For 19 aluminium-doped crystals, the substitution energy, change in volume per atom and distance to the site's neighbours were computed with PET-OMat-S using UPET 0.3.1, and the results are given in the table.

```
crystal	crystal structure	defect	substitution energy (eV)	change in volume (%)	mean distance to neighbours (Å)
ZnBeSe2	I-42d	Al-doped, cell of 32 atoms	0.70	0.09	2.4459
Si7Ge	I-42m	Al-doped, cell of 32 atoms	0.65	1.09	2.4315
Si5Ge	P2/m	Al-doped, cell of 24 atoms	0.55	0.74	2.4478
ZnCdTe2	Cm	Al-doped, cell of 32 atoms	0.42	0.64	2.6799
ZnCdSe2	P3m1	Al-doped, cell of 32 atoms	0.23	0.78	2.4863
SiGe3	P3m1	Al-doped, cell of 36 atoms	0.13	0.61	2.4808
Ta3Ga2	P4/mbm	Al-doped, cell of 30 atoms	0.12	0.14	2.6817
Si7Ge6Sn	R3m	Al-doped, cell of 42 atoms	0.12	0.48	2.4861
Zn2SeS	P3m1	Al-doped, cell of 36 atoms	0.12	0.04	2.3852
InAu2Bi	P-6m2	Al-doped, cell of 32 atoms	0.10	-0.99	2.7669
KMn2As2	I4/mmm	Al-doped, cell of 25 atoms	0.10	0.44	2.5029
Si3Ge4Sn	P3m1	Al-doped, cell of 32 atoms	-0.31	-1.49	2.4503
HfPbO3	R3c	Al-doped, cell of 30 atoms	-0.68	-4.36	2.0561
PdPtGe	P-62m	Al-doped, cell of 27 atoms	-0.98	-0.25	2.6309
FeCo	CsCl type	Al-doped, cell of 32 atoms	-1.12	0.24	2.4885
Si3Ge2SnN8	Pm	Al-doped, cell of 28 atoms	-1.65	0.12	1.8766
YSc2In2N5	R-3m	Al-doped, cell of 30 atoms	-2.15	-2.34	2.1934
Pd	fcc	Al-doped, cell of 27 atoms	-2.75	-0.50	2.7488
MgZn3Cd2O6	P3m1	Al-doped, cell of 36 atoms	-4.58	-2.39	1.7956
```

Of the crystals listed, Al-doped InAu2Bi has the largest distance to the site's neighbours, at 2.7669 Å, and Al-doped MgZn3Cd2O6 has the smallest, at 1.7956 Å. For the crystals listed, the change in volume per atom varies without any clear dependence on the distance to the site's neighbours. In terms of distance to the site's neighbours, Al-doped ZnCdSe2 (2.4863 Å) and Al-doped Si3Ge4Sn (2.4503 Å) are almost indistinguishable. Their change in volume per atom, however, is 0.78 % and −1.49 % respectively. The defects are neutral, and their energies refer to atoms exchanged with the pure elements.